Computed density and band gap: crystals that contain oxygen

For 11 crystals that contain oxygen, density and band gap were calculated with PBE in CP2K 2026.2 and are tabulated below.

| crystal | density (g/cm³) | band gap (eV) |
|---|---|---|
| ZrTi2NbO8 (P-1) | 4.82 | 0.000 |
| CrW2S6O3 (Cmmm) | 3.82 | 0.000 |
| Na2HgGeO4 (Pmm2) | 6.28 | 0.000 |
| Sc2GaIn3Cu6O12 (P-31m) | 5.51 | 0.448 |
| ZnCdRh4O8 (F-43m) | 7.02 | 0.729 |
| HfSi2SnO8 (Pmmm) | 6.34 | 1.665 |
| Na2TiMoO6 (R3) | 4.01 | 2.019 |
| MgO2 (R-3m) | 2.94 | 2.299 |
| Sr2ZrHfO6 (Fm-3m) | 6.25 | 3.459 |
| HfSi2GeO8 (P1) | 5.87 | 3.790 |
| HfO2 (P6_222) | 4.76 | 4.635 |

Averaged over the 4 crystals that contain hafnium, the band gap is 3.387 eV. For the rest it is 0.785 eV. No clear link between the band gap and the density appears here.